Point defects in crystals that contain mercury: defect formation energy and outward shift of the neighbours

This table covers 9 point defects in crystals that contain mercury and gives defect formation energy and outward shift of the neighbours for each. The values come from PBE calculations run in CP2K.

| crystal | crystal structure | defect | defect formation energy (eV) | mean outward shift of neighbours (Å) |
|---|---|---|---|---|
| Cs2CdHgF6 | Fm-3m | Cs vacancy, cell of 29 atoms | 5.64 | 0.1 |
| Hg3Te2S | P3m1 | Te vacancy (site 1 of 2), cell of 23 atoms | 2.02 | 0.6 |
| LaHg | CsCl type | Hg vacancy, cell of 31 atoms | 1.51 | 0.0 |
| Cs2HgPdI6 | I4/mmm | Hg vacancy, cell of 39 atoms | 1.19 | 0.5 |
| ZnHg2SeS2 | P3m1 | Hg-on-Zn antisite, cell of 24 atoms | 0.95 | 0.2 |
| Hg5Te2S3 | R3m | S vacancy (site 2 of 3), cell of 29 atoms | 0.82 | -0.1 |
| ZnHgS2 | Cm | S vacancy (next to 3 Hg and 1 Zn), +0.5% biaxial strain in the (10-10) plane, cell of 31 atoms | 0.67 | -0.3 |
| CdHg2Te2Se | P3m1 | Se-on-Te antisite (next to 1 Cd and 3 Hg), cell of 24 atoms | 0.05 | -0.1 |
| ZnCdHgTe3 | Imm2 | Zn-on-Cd antisite, cell of 30 atoms | 0.02 | -0.1 |

Where the outward shift of the neighbours is larger, the defect formation energy is mostly higher too. Exceptions exist. Take the Hg vacancy in Cs2HgPdI6: its outward shift of the neighbours, 0.5 Å, is larger than that of the Cs vacancy in Cs2CdHgF6, 0.1 Å. Yet its defect formation energy, 1.19 eV, is lower than that of the Cs vacancy in Cs2CdHgF6, 5.64 eV. At the top for defect formation energy stands the Cs vacancy in Cs2CdHgF6, with 5.64 eV. At the bottom stands the Zn-on-Cd antisite in ZnCdHgTe3, with 0.02 eV. These defect energies assume no charge and exchange of atoms with the pure elements.